**Crystals that contain germanium: volume per atom and density**

The rows hold 7 crystals that contain germanium. Their volume per atom and density are calculated values, obtained with PBE in the unnamed plane-wave code. The mean atomic mass is not a calculated result. It follows from the formula.

```
crystal             volume per atom (Å³)  mean atomic mass (u)  density (g/cm³)
Ge3Sn (C2/m)                        26.9                    84             5.20
GePb2C (Cm)                         24.5                   125             8.46
SiGe6 (C2/m)                        23.3                    66             4.73
Mg4SiGe (P4/mmm)                    21.8                    33             2.52
YNbBe2SiGe (P-3m1)                  15.3                    50             5.43
SrCaGe2O6 (P4/mmm)                  11.1                    37             5.50
Si2GeN4 (I-42d)                     10.4                    26             4.23
```

No crystal in the table exceeds Ge3Sn in volume per atom, at 26.9 Å³. None falls below Si2GeN4, at 10.4 Å³. Sort the rows by volume per atom, and the mean atomic mass mostly rises along with it. One exception is Ge3Sn. Its volume per atom is larger than that of GePb2C, 26.9 Å³ against 24.5 Å³. Yet its mean atomic mass is lower, 84 u against 125 u.